**Calculated densities of states near the Fermi level for crystals that contain mercury**

For 15 crystals that contain mercury, the table gives the densities of states near the Fermi level as calculated with LDA using GPAW. Structural relaxation preceded these calculations and used r2SCAN. The column of mean atomic mass is taken from the formula of each crystal.

| crystal | structure | DOS within 0.2 eV of the Fermi level (states/eV per atom) | mean atomic mass (u) |
|---|---|---|---|
| ZnHgP | half-Heusler | 0.565 | 98.98 |
| Hg4TeSe2S | P4/mmm | 0.554 | 140.00 |
| Hg4TeSe3 | Cmmm | 0.552 | 145.86 |
| La2Hg3Pt3 | Amm2 | 0.516 | 183.10 |
| MgHg2Se2S | P3m1 | 0.413 | 102.58 |
| Cu2HgSbS4 | I-42m | 0.409 | 72.21 |
| Hg2C | antifluorite | 0.347 | 137.73 |
| HgSn2Pb2Te5 | P4mm | 0.322 | 149.04 |
| CsHg4As3 | P4/mmm | 0.311 | 145.00 |
| NaHgSb | P4/nmm | 0.269 | 115.11 |
| RbHgBr3 | cubic perovskite | 0.179 | 105.15 |
| HgSnTeS | Pmm2 | 0.175 | 119.74 |
| TlHgBr3 | cubic perovskite | 0.166 | 128.94 |
| Hg2TeS | R3m | 0.087 | 140.21 |
| HgPbTeS | Pmm2 | 0.072 | 141.86 |

The highest density of states near the Fermi level is found for ZnHgP and the lowest for HgPbTeS, with 0.565 states/eV per atom and 0.072 states/eV per atom. No clear link between the density of states near the Fermi level and the mean atomic mass appears in these data. Averaged over the 3 crystals that contain selenium, the density of states near the Fermi level is 0.506 states/eV per atom, against 0.285 states/eV per atom for the rest.